## Computed effective electron mass, formation energy and mean nearest-neighbour distance for a set of crystals that contain lanthanum

The table lists the effective electron mass, formation energy and mean nearest-neighbour distance of 9 crystals that contain lanthanum. We calculate all values with PBEsol in GPAW 26.7.0.

| crystal | structure | electron mass (mₑ) | formation energy (eV/atom) | mean nearest-neighbour distance (Å) |
|---|---|---|---|---|
| LaYO3 | P3m1 | 0.979 | -3.5170 | 2.30 |
| La5YO9 | R3 | 1.209 | -3.4737 | 2.35 |
| LaYAl2O6 | P4/mmm | 0.488 | -3.3238 | 2.01 |
| La2YScO6 | P4/mmm | 0.797 | -3.2192 | 2.21 |
| LaLuSi2O7 | C2 | 0.507 | -3.2074 | 1.76 |
| LaScAl2O6 | Fm-3m | 0.717 | -3.1212 | 2.01 |
| LaMg2SbO6 | R-3 | 0.438 | -2.4560 | 2.05 |
| NaLaSn2O6 | P4/mmm | 0.221 | -2.1686 | 2.17 |
| BaLaBiI8 | C2 | 0.486 | -1.3688 | 3.26 |

The effective electron mass ranges from 0.221 mₑ for NaLaSn2O6 to 1.209 mₑ for La5YO9. A higher formation energy mostly goes with a smaller effective electron mass in this set. One exception is LaScAl2O6: its formation energy is higher than that of LaYAl2O6 (-3.1212 eV/atom against -3.3238 eV/atom), yet its effective electron mass is larger (0.717 mₑ against 0.488 mₑ).